Here is a table of 8 single layers with their maximum atomic spin moment and density of states near the Fermi level, all calculated with PBE in GPAW. The atomic positions and cell shapes were taken from a prior PBEsol relaxation.

| crystal | max. spin moment of an atom (μB) | DOS within 0.2 eV of the Fermi level (states/eV per atom) |
|---|---|---|
| VMn2SbS5 | 4.0 | 0.517 |
| TiTaS4 | 0.2 | 0.639 |
| ZnFePBr | 2.5 | 0.483 |
| CoBi2Te4 | 0.8 | 0.384 |
| VSbAs2Cl2 | 1.5 | 0.486 |
| HfVS4 | 1.0 | 0.439 |
| NbVTe4 | 1.1 | 0.510 |
| CoICl | 2.2 | 1.308 |

Looking at the density of states near the Fermi level, the range runs from 0.384 states/eV per atom for CoBi2Te4 up to 1.308 states/eV per atom for CoICl. The maximum atomic spin moment does not say much about the density of states near the Fermi level here. The two do not follow any clear pattern.